For 10 crystals that contain aluminium, we calculated the minimum direct gaps with rSCAN in GPAW, and the results are listed in the table. Keep in mind that the structures were not relaxed with the same method: the relaxation was done with r2SCAN. One column is not a result of the calculations at all: the mean atomic mass is given by the formula.

<table>
<tr><th>crystal</th><th>structure</th><th>mean atomic mass (u)</th><th>minimum direct gap (eV)</th></tr>
<tr><td>AlGa3SbAs3</td><td>Pmm2</td><td>72.8</td><td>0.774</td></tr>
<tr><td>Al3Sb2As</td><td>P3m1</td><td>66.6</td><td>0.803</td></tr>
<tr><td>Sc3Al3Ga2As8</td><td>Cmm2</td><td>59.7</td><td>0.970</td></tr>
<tr><td>Al2InAs3</td><td>P3m1</td><td>65.6</td><td>1.336</td></tr>
<tr><td>GaAlAs2</td><td>Pmc2_1</td><td>61.6</td><td>1.480</td></tr>
<tr><td>Al5GaAs3P3</td><td>P3m1</td><td>43.5</td><td>1.925</td></tr>
<tr><td>AlAgS2</td><td>P-4m2</td><td>49.7</td><td>2.050</td></tr>
<tr><td>Sc2AlInN4</td><td>P3m1</td><td>36.0</td><td>2.096</td></tr>
<tr><td>TaAlO4</td><td>I4_1md</td><td>45.3</td><td>3.168</td></tr>
<tr><td>AlBiO3</td><td>R3c</td><td>56.8</td><td>3.439</td></tr>
</table>

A higher mean atomic mass usually goes with a smaller minimum direct gap in this table. This is a tendency, and it has exceptions. The tendency does not hold everywhere. Take AlBiO3 and Al5GaAs3P3: AlBiO3 has the higher mean atomic mass, 56.8 u against 43.5 u, but its minimum direct gap of 3.439 eV is larger than the 1.925 eV of Al5GaAs3P3. Among the crystals that contain arsenic, of which there are 6, the minimum direct gap averages 1.215 eV. The rest of the table averages 2.688 eV.